The table lists band gap and effective electron mass for 9 crystals of four elements. All values were calculated at the PBEsol level with SIESTA 5.4.2. Before the property calculations, each structure was relaxed with PBE.

| crystal | band gap (eV) | electron mass (mₑ) |
|---|---|---|
| Ba2YCu5S6 (C2/m) | 0.86 | 0.52 |
| Mg3ZnSi4N8 (R-3m) | 2.63 | 0.36 |
| Sr4ZrSn3O12 (P4/m) | 2.42 | 0.39 |
| TiPt2SnS8 (C2/m) | 0.31 | 0.37 |
| HfSi3Pb2N8 (Pm) | 0.48 | 0.38 |
| Mg5ZnSe5S (Pm) | 2.21 | 0.19 |
| YAlGa2N4 (Pm) | 1.56 | 0.20 |
| BaCaMg2O4 (P4/mmm) | 0.33 | 0.27 |
| KLiTa2O6 (Cmmm) | 2.01 | 0.39 |

The largest value of band gap belongs to Mg3ZnSi4N8 (2.63 eV), the smallest to TiPt2SnS8 (0.31 eV). Across the listed crystals, effective electron mass and band gap vary without a clear connection.

Measured band gaps are usually larger than those obtained with PBEsol.